### Maximum zone-centre phonon frequency without LO shift, density and minimum optical phonon frequency in crystals of space group I-42d that contain phosphorus

Below you find the maximum zone-centre phonon frequency without LO shift, density and minimum optical phonon frequency of 9 crystals of space group I-42d that contain phosphorus. None of these values were measured. They were calculated with MACE-MPA-0 in MACE.

```
crystal,"max. phonon at Γ, no LO shift (cm⁻¹)",density (g/cm³),min. optical phonon at Γ (cm⁻¹)
Y2AsPO8,1076.42,2.141,35
BeSnP2,510.14,3.935,107
MgSnP2,343.10,3.382,83
MgGeP2,339.82,2.956,105
ZnSnP2,324.05,4.372,92
CdGeP2,320.96,4.419,56
CdSnP2,313.93,4.632,52
In2AsP,308.00,4.972,64
CuSnP2,277.00,4.641,85
```

A pattern appears when we sort by density. As the density becomes higher, the maximum zone-centre phonon frequency without LO shift mostly becomes lower. Some crystals may break the pattern. Be careful with this trend. For BeSnP2, the density is 3.935 g/cm³ and the maximum zone-centre phonon frequency without LO shift is 510.14 cm⁻¹. For MgGeP2, the density is 2.956 g/cm³ and the maximum zone-centre phonon frequency without LO shift is 339.82 cm⁻¹. Here the higher density comes with a maximum zone-centre phonon frequency without LO shift that is higher.